**Defect formation energy and maximum gap near the Fermi level for a set of point defects in crystals that contain phosphorus**

The defect formation energy and maximum gap near the Fermi level of 10 point defects in crystals that contain phosphorus are collected here. Each value is the result of a calculation with r2SCAN+D3(BJ)-ATM in the unnamed code.

| crystal | crystal structure | defect | defect formation energy (eV) | max. gap near the Fermi level (eV) |
|---|---|---|---|---|
| Ga3AsP2 | Cm | Li interstitial, cell of 37 atoms | 0.62 | 1.71 |
| ZrPCl | P3m1 | Cl vacancy, +2.4% biaxial strain in the (0001) plane, cell of 26 atoms | 4.19 | 1.33 |
| Ga2AsP | Pm | Cu interstitial, cell of 25 atoms | 2.33 | 0.70 |
| AlP | wurtzite | O interstitial, cell of 49 atoms | -1.84 | 2.09 |
| Al2In2AsP3 | Amm2 | In-on-Al antisite (next to 4 P), cell of 32 atoms | 0.62 | 1.71 |
| Al2InP3 | P3m1 | P vacancy (next to 1 Al and 3 In), −2.4% biaxial strain in the (0001) plane, cell of 23 atoms | 2.23 | 0.66 |
| AlIn3P4 | P-43m | Al-on-In antisite, cell of 32 atoms | -0.66 | 1.79 |
| Cu4SnP10 | R3m | Cu vacancy (3-fold site), cell of 29 atoms | 1.56 | 0.68 |
| GaIn5Sb2P4 | C222 | In vacancy (site 3 of 3), cell of 23 atoms | 3.74 | 0.45 |
| BaCdPF | P4/nmm | F vacancy, cell of 31 atoms | 6.76 | 1.15 |

At one end of the defect formation energy column stands the F vacancy in BaCdPF with 6.76 eV. At the other end stands the O interstitial in AlP with -1.84 eV. As a rule here, the defect formation energy is lower in crystals whose maximum gap near the Fermi level is larger. Not every crystal fits. The Cl vacancy in ZrPCl has the larger maximum gap near the Fermi level (1.33 eV, against 0.66 eV for the P vacancy in Al2InP3) but the higher defect formation energy (4.19 eV, against 2.23 eV). The mean defect formation energy is 0.09 eV for the 4 crystals that contain aluminium and 3.20 eV for all others.

All defects here are neutral, and their energies refer to exchange of atoms with the pure elements.